# Computed minimum direct gaps of selected crystals that contain magnesium

The following minimum direct gaps of 13 crystals that contain magnesium come from calculations I ran in GPAW with GLLB-SC. All structures used here had first been relaxed with r2SCAN. Unlike the other columns, the mean atomic mass is fixed by the formula. Some of these crystals exist only on paper, and calculations of this kind do not show which of them can be made.

```
crystal,structure,minimum direct gap (eV),mean atomic mass (u)
MgSe,rock salt,4.62,51.6
MgScSe2I,I-4m2,3.78,70.8
MgTiS3,P1,0.85,33.7
MgMoN2,P6_3/mmc,2.01,37.1
SrMgSe2,P4/mmm,2.90,67.5
Mg3Zn2Cd3S8,C2/m,2.04,49.8
MgTe,wurtzite,4.54,76.0
MgGeO3,Cm,2.41,29.0
MgHg2S3,Imm2,1.61,86.9
LiMgN,half-Heusler,4.66,15.1
MgPbTeSe,R3m,1.83,109.5
MgCdSe2,R-3m,1.86,73.7
MgTe,NiAs type,3.47,76.0
```

I see no clear relation between minimum direct gap and mean atomic mass in this table. I find the largest value of minimum direct gap for LiMgN, 4.66 eV, and the smallest for MgTiS3, 0.85 eV.